### The defect formation energy and outward shift of the neighbours of point defects in crystals that contain zirconium

The table below gives the defect formation energy and outward shift of the neighbours of 15 point defects in crystals that contain zirconium, calculated with PBE in VASP 6.6.1.

```
crystal    crystal structure                                                                   defect  defect formation energy (eV)  mean outward shift of neighbours (Å)
Li2ZrN2                P-3m1                                             Li vacancy, cell of 44 atoms                         2.177                                  -0.1
Zr3HfO8                 Amm2                                O vacancy (site 3 of 6), cell of 23 atoms                         5.848                                  -0.1
ZrPtSi                  Pnma                                             Si vacancy, cell of 23 atoms                         2.929                                  -0.1
ZrHfW4                 F-43m                                       W-on-Hf antisite, cell of 24 atoms                         1.735                                   0.0
ZrHfO4                    Pc                                O vacancy (site 1 of 4), cell of 23 atoms                         6.197                                   0.0
ZrHfCN                   R3m                                      Zr-on-Hf antisite, cell of 28 atoms                         0.129                                   0.0
ZrHfNb2O8               P422                                      Hf-on-Nb antisite, cell of 24 atoms                        -3.350                                   0.0
ZrTi3O8                   P1                                O vacancy (site 6 of 8), cell of 23 atoms                         4.882                                   0.0
Zr3CN2                 P-3m1                                              N vacancy, cell of 23 atoms                         3.133                                   0.1
ZrN                     Cmcm  N vacancy, +2.25% biaxial strain in the (10-10) plane, cell of 31 atoms                        -0.194                                   0.1
Zr2HfN3                P-3m1                                N vacancy (site 3 of 3), cell of 35 atoms                         3.054                                   0.1
ZrTiC2                P4/mmm                      C vacancy (next to 2 Ti and 4 Zr), cell of 31 atoms                         0.843                                   0.1
Ba2ZrSnO6              Fm-3m                                             Ba vacancy, cell of 39 atoms                         8.340                                   0.1
ZrTiN2                P4/mmm                      N vacancy (next to 4 Ti and 2 Zr), cell of 31 atoms                         2.503                                   0.1
ZrNbF6                 Fm-3m                                             Nb vacancy, cell of 31 atoms                        -2.393                                   0.2
```

There is no evident connection here between defect formation energy and outward shift of the neighbours. The mean defect formation energy is 4.383 eV for the 5 crystals that contain oxygen and 1.392 eV for the remainder. The defects considered carry no charge, and their energies assume that atoms are exchanged with the pure elements.